# Calculated band gaps of crystals of space group P3m1 that contain sulfur

Here are the band gaps of 11 crystals of space group P3m1 that contain sulfur, as obtained from HSE06@PBE calculations with GPAW 26.7.0. The crystal structures were relaxed with PBEsol beforehand, and these calculations use those geometries. Unlike the other columns, the mean atomic mass comes from the formula, not from the calculations.

```
crystal	band gap (eV)	mean atomic mass (u)
Al2CS	2.57	25
Mg2Zn2SeS3	3.03	44
Mg4TeSeS2	2.22	46
Be3HgSe2S2	2.42	56
Zn6TeSeS4	1.07	61
ZnCd2S3	2.22	64
MgCd5SeS5	1.90	69
Cd8SeS7	1.63	75
Zn4Te2SeS	1.31	78
Cd5HgS6	1.62	80
Cd4Pb2SeS5	1.51	92
```

- There is a tendency for the band gap to be smaller where the mean atomic mass is higher.
- Cd8SeS7 has a higher mean atomic mass than Zn6TeSeS4 (75 u vs. 61 u), yet the band gap of Cd8SeS7 is larger: 1.63 eV vs. 1.07 eV.
- The mean band gap is 2.38 eV among the 3 crystals that contain magnesium and 1.79 eV among the others.
- Of all entries, Mg2Zn2SeS3 has the largest band gap (3.03 eV), while the band gap of Zn6TeSeS4 is smallest (1.07 eV).